## Computed volume per atom and band gap of selected crystals of space group Pm-3m

For 8 crystals of space group Pm-3m, the volume per atom and band gap given here were calculated with HSE06, using VASP 6.6.1.

| crystal | volume per atom (Å³) | band gap (eV) |
|---|---|---|
| Rb3TeF | 34.295 | 3.0 |
| Mg3PN | 14.241 | 2.5 |
| Ca3SiO | 20.863 | 0.5 |
| Ga3InAs4 | 20.045 | 0.0 |
| Ta3WC4 | 10.794 | 0.0 |
| Mg3SbN | 16.319 | 1.4 |
| CaCd3F8 | 13.447 | 5.7 |
| GaIn3As4 | 21.962 | 0.0 |

At 34.295 Å³, the volume per atom of Rb3TeF is the largest listed here. The smallest value, 10.794 Å³, is that of Ta3WC4. The volume per atom does not follow the band gap in any clear way here.